The band gaps given here for 10 crystals that contain lanthanum are results of HSE06@PBE calculations run in GPAW 26.7.0. The crystal structures had been relaxed beforehand with a different method, LDA. The mean atomic mass is given by the composition and needs no calculation.

<table>
<tr><th>crystal</th><th>mean atomic mass (u)</th><th>band gap (eV)</th></tr>
<tr><td>RbLaO2 (R-3m)</td><td>64</td><td>4.88</td></tr>
<tr><td>LaAlO3 (cubic perovskite)</td><td>43</td><td>5.21</td></tr>
<tr><td>LaLu2YO6 (P-3m1)</td><td>67</td><td>5.09</td></tr>
<tr><td>NaLaZr2O6 (Fm-3m)</td><td>44</td><td>4.83</td></tr>
<tr><td>LaYH6O6 (P-6)</td><td>24</td><td>5.81</td></tr>
<tr><td>LiLaSn2O6 (Pmm2)</td><td>48</td><td>3.47</td></tr>
<tr><td>La2Si3O9 (P6_3/m)</td><td>36</td><td>6.82</td></tr>
<tr><td>LaTaO4 (Cmc2_1)</td><td>64</td><td>5.27</td></tr>
<tr><td>NaLaZr2O6 (Amm2)</td><td>44</td><td>5.40</td></tr>
<tr><td>LaAgI4 (Pmc2_1)</td><td>126</td><td>2.92</td></tr>
</table>

The largest band gap in the table belongs to La2Si3O9, at 6.82 eV, and the smallest to LaAgI4, at 2.92 eV. As a tendency, the band gap and the mean atomic mass move in opposite directions. The tendency does not hold for LaLu2YO6 and LiLaSn2O6. Although LaLu2YO6 has a larger band gap, 5.09 eV against 3.47 eV, its mean atomic mass of 67 u is higher than the 48 u of LiLaSn2O6. The calculations say nothing about whether each crystal can actually be made. Several of them are hypothetical.